**Crystals that contain tellurium: band gap, effective hole mass and effective electron mass**

This table holds calculated band gap, effective hole mass and effective electron mass for 13 crystals that contain tellurium. The calculations used PBE as implemented in GPAW. The column of mean atomic mass comes from the chemical formula alone.

```
crystal      structure  band gap (eV)  mean atomic mass (u)  hole mass (mₑ)  electron mass (mₑ)
Zn2CdHgTe4          Cm          0.356                119.27           0.120                0.04
ZnCd3TeSe3         R3m          0.501                 95.89           0.159                0.05
Zn2Cd3TeSe4         Cm          0.582                 91.15           0.164                0.06
MgZn5Cd2Te8       P3m1          0.881                 99.80           0.268                0.08
Cd6TeSeS4         C222          0.672                 84.11           0.220                0.09
CaZnCdTe3         P3m1          0.858                100.11           0.448                0.10
Mg2Zn2TeSe3       P3m1          0.705                 67.99           0.439                0.13
Mg8TeSe3S4        P3m1          1.307                 42.95           0.475                0.23
BiSbTe3         Pmc2_1          0.412                142.71           0.223                0.25
Cs2MnSnTe4        Fddd          0.566                118.73           0.392                0.35
BaTe         rock salt          1.620                132.47           0.379                0.37
Cs4Te5Se            Cm          0.483                124.86           1.918                0.44
Ga2Tl2Te3Se       Cmcm          0.544                126.25           0.530                0.53
```

Zn2CdHgTe4 sits at the bottom in effective hole mass with 0.120 mₑ. Cs4Te5Se sits at the top with 1.918 mₑ. Where the effective hole mass is larger, the effective electron mass is usually larger too. CaZnCdTe3 has a larger effective hole mass than BiSbTe3 (0.448 mₑ against 0.223 mₑ). Its effective electron mass is nevertheless smaller: 0.10 mₑ against 0.25 mₑ. Band gaps from PBE are typically underestimated relative to measurement.